For 14 crystals with the cubic Laves structure, the table gives lattice parameter a, elastic constant C12 and transverse speed of sound. The values come from MACE-MPA-0 calculations that I run in MACE 0.3.16.

<table>
<tr><th>crystal</th><th>a (Å)</th><th>C12 (GPa)</th><th>transverse speed of sound (km/s)</th></tr>
<tr><td>ScAl2</td><td>7.60</td><td>50.74</td><td>4.8</td></tr>
<tr><td>CaAl2</td><td>7.98</td><td>30.13</td><td>4.1</td></tr>
<tr><td>ErAl2</td><td>7.83</td><td>36.39</td><td>3.1</td></tr>
<tr><td>V2W</td><td>7.01</td><td>158.69</td><td>3.0</td></tr>
<tr><td>CsP2</td><td>8.35</td><td>14.78</td><td>2.4</td></tr>
<tr><td>ZrCo2</td><td>6.93</td><td>142.37</td><td>2.3</td></tr>
<tr><td>LuMg2</td><td>8.44</td><td>27.59</td><td>2.2</td></tr>
<tr><td>KAs2</td><td>8.35</td><td>38.78</td><td>2.1</td></tr>
<tr><td>ThIr2</td><td>7.71</td><td>191.40</td><td>1.6</td></tr>
<tr><td>KSb2</td><td>9.19</td><td>28.17</td><td>1.6</td></tr>
<tr><td>ThPt2</td><td>7.83</td><td>154.66</td><td>1.5</td></tr>
<tr><td>ThNi2</td><td>7.35</td><td>98.88</td><td>1.3</td></tr>
<tr><td>CsBi2</td><td>9.80</td><td>22.79</td><td>1.2</td></tr>
<tr><td>ThRu2</td><td>7.68</td><td>168.26</td><td>1.0</td></tr>
</table>

Here the transverse speed of sound and the elastic constant C12 seem unrelated, at least in any way the table makes clear. Averaged over the crystals that contain aluminium, 3 in all, the transverse speed of sound is 4.0 km/s. For the rest it is 1.8 km/s. The transverse speed of sound ranges from 1.0 km/s for ThRu2 up to 4.8 km/s for ScAl2.